**Results for crystals that contain silicon: density, elastic constant C13 and Young's modulus**

Calculations with PET-OMat-S in UPET provided the density, elastic constant C13 and Young's modulus of 8 crystals that contain silicon, which are listed in the table below.

```json
[
  {"crystal": "Ti3Ta3Si2C4", "structure": "P3m1", "density (g/cm³)": 8.709, "C13 (GPa)": 144.88, "Young's modulus (GPa)": 317.1},
  {"crystal": "NbWSi2", "structure": "R-3m", "density (g/cm³)": 8.388, "C13 (GPa)": 139.16, "Young's modulus (GPa)": 168.3},
  {"crystal": "TiWSiC3", "structure": "P3m1", "density (g/cm³)": 6.676, "C13 (GPa)": 123.75, "Young's modulus (GPa)": 158.6},
  {"crystal": "Co2Ni6Si3Ge", "structure": "P3m1", "density (g/cm³)": 7.823, "C13 (GPa)": 112.15, "Young's modulus (GPa)": 152.0},
  {"crystal": "W2MoSi6", "structure": "I4/mmm", "density (g/cm³)": 8.550, "C13 (GPa)": 100.70, "Young's modulus (GPa)": 385.6},
  {"crystal": "HfNiSi4", "structure": "R-3m", "density (g/cm³)": 6.171, "C13 (GPa)": 71.06, "Young's modulus (GPa)": 166.2},
  {"crystal": "Al8Si5B", "structure": "R-3m", "density (g/cm³)": 2.177, "C13 (GPa)": 44.53, "Young's modulus (GPa)": 30.2},
  {"crystal": "ZnSiSb2", "structure": "R3m", "density (g/cm³)": 4.875, "C13 (GPa)": 24.68, "Young's modulus (GPa)": 46.4}
]
```

Crystals with a higher Young's modulus tend to have a higher density as well. The comparison of HfNiSi4 with Co2Ni6Si3Ge departs from the trend: the Young's modulus is 166.2 GPa for HfNiSi4 and 152.0 GPa for Co2Ni6Si3Ge, but the density is 6.171 g/cm³ and 7.823 g/cm³, so HfNiSi4 has the lower value.